### Results on density, minimum direct gap and volume per atom for crystals that contain zirconium

For 18 crystals that contain zirconium, density, minimum direct gap and volume per atom were calculated with tblite 0.8.0 at the GFN1-xTB level, and the results are collected below.

```
crystal           density (g/cm³)  minimum direct gap (eV)  volume per atom (Å³)
ZrHfTi2S8 (Cmm2)            4.229                      0.3                20.349
ZrTi3S8 (C222)              3.311                      0.4                20.532
ZrSe2 (Pca2_1)              6.017                      0.4                22.920
ZrSe2 (P4_2/nmc)            5.788                      0.5                23.826
Zr2HfTiS8 (C222)            3.973                      0.6                23.172
ZrS2 (Pca2_1)               4.221                      0.7                20.372
Zr3HfS8 (P-42m)             4.663                      0.7                21.028
ZrS2 (P4_2/nmc)             4.103                      0.7                20.958
ZrS2 (P2_1/c)               4.076                      0.8                21.093
ZrSi3Ge3C (P3m1)            4.026                      1.0                20.898
ZrSi4C5 (Imm2)              3.599                      1.2                12.163
ZrSi2N4 (P2_1/m)            3.756                      1.3                12.847
ZrSi2N4 (I-42d)             4.259                      1.5                11.330
ZrHfSi4N8 (Pm)              4.543                      1.5                12.901
ZrSi4GeN8 (R3m)             4.762                      1.6                 9.670
ZrSi4C5 (I-4)               3.622                      1.6                12.086
ZrSi4GeN8 (Pm)              3.848                      1.8                11.967
ZrSi5N8 (F-43m)             4.230                      2.1                 9.638
```

No clear connection between volume per atom and density appears in these results. For each crystal, density follows from the mean atomic mass and the volume per atom: the first divided by the second, in u and Å³, times 1.6605 for g/cm³. Similar volumes per atom do not mean similar densities, as ZrSe2 (Pca2_1) and Zr2HfTiS8 show with 22.920 Å³ and 23.172 Å³ against 6.017 g/cm³ and 3.973 g/cm³. Averaged over the 3 crystals that contain carbon, the density is 3.749 g/cm³, compared with 4.385 g/cm³ for all others.